The following 10 crystals that contain sodium were calculated with PBE in SIESTA, and the table gives their elastic constant C44 and band gap.

| crystal | structure | C44 (GPa) | band gap (eV) |
|---|---|---|---|
| Na2LiAlF6 | Fm-3m | 38.2 | 6.6 |
| NaCdO2 | P4/mmm | 34.9 | 0.0 |
| Na2S | P6_3/mmc | 19.6 | 1.6 |
| NaLiBrCl | R3m | 16.6 | 4.5 |
| Na2O | Pn-3m | 14.1 | 0.6 |
| Na3SbSe4 | I-43m | 7.8 | 0.8 |
| NaCdP | P6_3mc | 4.6 | 0.2 |
| NaHgP | P6_3mc | 4.2 | 0.0 |
| NaSbF6 | Fm-3m | 2.6 | 4.3 |
| NaAsF6 | Fm-3m | 2.1 | 4.4 |

Sorting the crystals by elastic constant C44 gives no systematic ordering of the band gap. The 3 crystals that contain fluorine have a mean band gap of 5.1 eV. For the others the mean is 1.1 eV.